## Densities of states near the Fermi level for a set of crystals of three elements

Calculations with LDA in GPAW were performed for 10 crystals of three elements, and the resulting densities of states near the Fermi level are collected in the table below. Prior to these calculations, all structures were relaxed with r2SCAN. The mean atomic mass is included for reference. It is obtained from the formula, not from the calculations.

\begin{tabular}{lrrr}
\hline
crystal & structure & DOS within 0.2 eV of the Fermi level (states/eV per atom) & mean atomic mass (u) \\
\hline
NbSiC2 & P6\_3mc & 0.424 & 36.25 \\
TiCoSi & P-62m & 0.724 & 44.96 \\
NbBrN & Pmn2\_1 & 0.455 & 62.27 \\
LuWO4 & Cmmm & 0.471 & 70.47 \\
Co6NiPt & P-6m2 & 0.738 & 75.92 \\
LaGa5Co & P4/mmm & 0.361 & 78.07 \\
PdPtSi2 & Pmc2\_1 & 0.250 & 89.42 \\
Hf3GaN2 & Immm & 0.291 & 105.53 \\
TaW2Ge6 & C222 & 0.369 & 109.38 \\
GePb3C2 & P3m1 & 0.219 & 119.71 \\
\hline
\end{tabular}

Crystals with a higher density of states near the Fermi level mostly have a lower mean atomic mass. Co6NiPt and NbSiC2 run against this tendency. Although Co6NiPt has the higher density of states near the Fermi level (0.738 states/eV per atom, compared with 0.424 states/eV per atom for NbSiC2), its mean atomic mass of 75.92 u is higher than the 36.25 u of NbSiC2. Averaged over the 3 crystals that contain cobalt, the density of states near the Fermi level is 0.608 states/eV per atom, and averaged over the others, 0.354 states/eV per atom.